Calculated elastic constant C12 and shear modulus for crystals of space group Pm-3m

For 13 crystals of space group Pm-3m, I calculated elastic constant C12 and shear modulus with r2SCAN in the unnamed code, and the table collects them. Unlike the other columns, the mean atomic mass follows from the formula alone.

| crystal | C12 (GPa) | mean atomic mass (u) | shear modulus (GPa) |
|---|---|---|---|
| Hf3NbC4 | 114.9 | 85 | 207.11 |
| Sc3TiN4 | 111.1 | 30 | 184.92 |
| Sc3ZrN4 | 108.4 | 35 | 178.47 |
| Al3InN4 | 172.0 | 31 | 176.86 |
| ZrV3N4 | 143.2 | 38 | 173.37 |
| BaB6 | 26.7 | 29 | 138.85 |
| CaB6 | 6.4 | 15 | 91.84 |
| NbSi3N4 | 129.9 | 29 | 74.13 |
| La3InN | 37.4 | 109 | 45.26 |
| Lu3PbS4 | 30.2 | 108 | 42.49 |
| La4Se3S | 20.5 | 103 | 36.47 |
| Sn3PbSe4 | 14.1 | 110 | 30.30 |
| Ca3GeP | 12.7 | 45 | 24.11 |

In general, a higher shear modulus comes with a higher elastic constant C12 in this table. Compare Hf3NbC4 with Al3InN4: Hf3NbC4 has the higher shear modulus, 207.11 GPa against 176.86 GPa, while its elastic constant C12 of 114.9 GPa is lower than the 172.0 GPa of Al3InN4. There is also a mismatch between Sc3TiN4 and ZrV3N4. With 184.92 GPa, Sc3TiN4 has a higher shear modulus than ZrV3N4 at 173.37 GPa, and still the elastic constant C12 of Sc3TiN4, 111.1 GPa, is lower than the 143.2 GPa found for ZrV3N4.